**Point defects in crystals that contain sulfur, calculated density of states near the Fermi level and maximum atomic spin moment**

Calculations with PBE+D3(BJ) in GPAW were carried out for 9 point defects in crystals that contain sulfur. The table lists the resulting density of states near the Fermi level and maximum atomic spin moment.

| crystal | crystal structure | defect | DOS within 0.4 eV of the Fermi level (states/eV per atom) | max. spin moment of an atom (μB) |
|---|---|---|---|---|
| VMoSeS3 | P3m1 | Fe-doped, cell of 24 atoms | 0.19 | 0.00 |
| VMoS4 | P-6m2 | Fe-doped, cell of 24 atoms | 0.16 | 0.13 |
| VCrS4 | P-6m2 | Cr-on-V antisite, cell of 24 atoms | 0.36 | 0.24 |
| VWS4 | P-6m2 | I-doped, cell of 24 atoms | 0.33 | 0.31 |
| VReS4 | P-6m2 | 25% Sb | 0.42 | 0.45 |
| VSbS4 | P-6m2 | Hg-doped, cell of 24 atoms | 0.63 | 0.48 |
| V2Mo2Se3S5 | P3m1 | 16.7% As | 0.38 | 0.75 |
| V2TeSeS2 | P3m1 | 25% Sc | 0.54 | 0.86 |
| VWTe2S2 | P3m1 | Bi-doped, cell of 24 atoms | 0.37 | 0.93 |

Hg-doped VSbS4 came out with the highest density of states near the Fermi level, 0.63 states/eV per atom. At the other end, Fe-doped VMoS4 gave 0.16 states/eV per atom. As a rule, where the maximum atomic spin moment was larger, the density of states near the Fermi level was higher too. Bi-doped VWTe2S2 and Hg-doped VSbS4 went against this trend. Bi-doped VWTe2S2 had the larger maximum atomic spin moment of the two (0.93 μB against 0.48 μB), yet its density of states near the Fermi level was lower: 0.37 states/eV per atom against 0.63 states/eV per atom.